# Calculated values of surface energy, minimum direct gap and electron affinity across films with (100) faces that contain bromine

The table lists the surface energy, minimum direct gap and electron affinity of 9 films with (100) faces that contain bromine. We calculate all values with r2SCAN in VASP.

| crystal | crystal structure | film | surface energy (J/m²) | minimum direct gap (eV) | electron affinity (eV) |
|---|---|---|---|---|---|
| SrHBr(100) | P4/nmm | 8.4 Å | 0.49 | 4.5 | 1.189 |
| K5Br2Cl3(100) | C2/m | 6.6 Å | 0.44 | 3.9 | 1.611 |
| CdBiS2Br(100) | C2/m | 13.3 Å | 0.38 | 1.2 | 4.197 |
| PbHBrO(100) | Pnma | 3.6 Å | 0.33 | 3.4 | 3.112 |
| SrBrF(100) | P4/nmm | 4.2 Å | 0.30 | 5.5 | 1.904 |
| K2HBrO(100) | P2_1/m | 12.6 Å | 0.22 | 4.0 | 0.674 |
| PbSbS2Br(100) | C2/m | 20.5 Å | 0.18 | 0.9 | 4.307 |
| CsAuBr3(100) | I4/mmm | 3.8 Å | 0.14 | 0.7 | 5.158 |
| Rb2SiI5Br(100) | I4mm | 7.9 Å | 0.09 | 1.1 | 4.950 |

The electron affinity ranges from 0.674 eV for K2HBrO(100) to 5.158 eV for CsAuBr3(100). A larger minimum direct gap mostly goes with a smaller electron affinity in this set. The trend does not hold for SrBrF(100) and K2HBrO(100). Although the minimum direct gap of SrBrF(100) is larger (5.5 eV against 4.0 eV), its electron affinity is larger (1.904 eV against 0.674 eV). The 3 crystals that contain hydrogen have a mean electron affinity of 1.658 eV, and the remaining ones a mean electron affinity of 3.688 eV.